Calculated substitution energy and change in volume per atom for point defects in crystals that contain molybdenum

This brief covers 11 point defects in crystals that contain molybdenum. For each, it gives substitution energy and change in volume per atom. The values come from r2SCAN+rVV10 calculations run in the unnamed plane-wave code.

\begin{tabular}{lrrrr}
\hline
crystal & crystal structure & defect & substitution energy (eV) & change in volume (\%) \\
\hline
MoTe2 & P6\_3/mmc & K-doped, cell of 24 atoms & 3.704 & 6.629 \\
Mo2TeSeS2 & P3m1 & Sb-doped, cell of 36 atoms & 4.154 & 2.514 \\
WMoSe2S2 & P-6m2 & Sc-doped, cell of 24 atoms & -0.446 & 2.200 \\
WMoTeSe3 & Cm & Sb-doped, cell of 24 atoms & 2.076 & 0.842 \\
MoSe2 & P6\_3/mmc & Cu-doped, cell of 24 atoms & 4.569 & 0.769 \\
Mo2Te3S & P3m1 & Bi-doped, cell of 24 atoms & 0.992 & 0.238 \\
TaMoS4 & P-6m2 & W-doped, cell of 24 atoms & 0.208 & 0.080 \\
WMoSeS3 & P3m1 & Re-doped, cell of 24 atoms & 1.942 & 0.038 \\
NbMoS4 & Cm & As-doped, cell of 36 atoms & 2.116 & -0.096 \\
W2Mo2Te5Se2S & Cm & P-doped, cell of 24 atoms & 0.298 & -1.522 \\
MoO3 & P2\_1/c & Ir-doped, cell of 32 atoms & 6.667 & -2.190 \\
\hline
\end{tabular}

No crystal here exceeds K-doped MoTe2 in change in volume per atom, at 6.629 %. None falls below Ir-doped MoO3, at -2.190 %. In this set, the change in volume per atom does not follow the substitution energy in any clear way.